Work function and mean nearest-neighbour distance calculated for single layers

Using VASP 6.6.1, the work function and mean nearest-neighbour distance of the 18 single layers collected in this table were computed with r2SCAN+D3(BJ).

| crystal | work function (eV) | mean nearest-neighbour distance (Å) |
|---|---|---|
| AgF2 | 7.257 | 2.0875 |
| VMoS4 | 6.095 | 2.3578 |
| VWS4 | 5.969 | 2.3615 |
| TaWMo2S8 | 5.894 | 2.4075 |
| CuSe | 5.891 | 2.4176 |
| VSbS4 | 5.756 | 2.4011 |
| NbSnS4 | 5.692 | 2.4975 |
| TaSn3Se8 | 5.612 | 2.6461 |
| VS2 | 5.570 | 2.3391 |
| NbSbSe4 | 5.391 | 2.6044 |
| Ta2PdSe6 | 5.162 | 2.5273 |
| VTe2 | 4.956 | 2.7174 |
| ZrNbTe2S2 | 4.856 | 2.6110 |
| PtTe | 4.724 | 2.5969 |
| MoTe2 | 4.662 | 2.7324 |
| YCl | 4.660 | 2.7674 |
| TiNbSe | 4.393 | 2.6564 |
| ReW2S6 | 3.961 | 2.3898 |

- Moving to entries with a larger mean nearest-neighbour distance, one usually finds that the work function is smaller.
- One deviation concerns TaSn3Se8 and ReW2S6, where the mean nearest-neighbour distance is larger for TaSn3Se8 (2.6461 Å, compared with 2.3898 Å for ReW2S6) but the work function of TaSn3Se8 (5.612 eV) is larger than that of ReW2S6 (3.961 eV).
- Despite nearly equal mean nearest-neighbour distance (2.4011 Å for VSbS4, 2.3898 Å for ReW2S6), these two crystals differ clearly in work function (5.756 eV and 3.961 eV).
- At the upper end of the range of work function lies AgF2 with 7.257 eV, and at the lower end ReW2S6 with 3.961 eV.
- On average, crystals that contain tellurium (4 of them) show a work function of 4.800 eV, and the others one of 5.522 eV.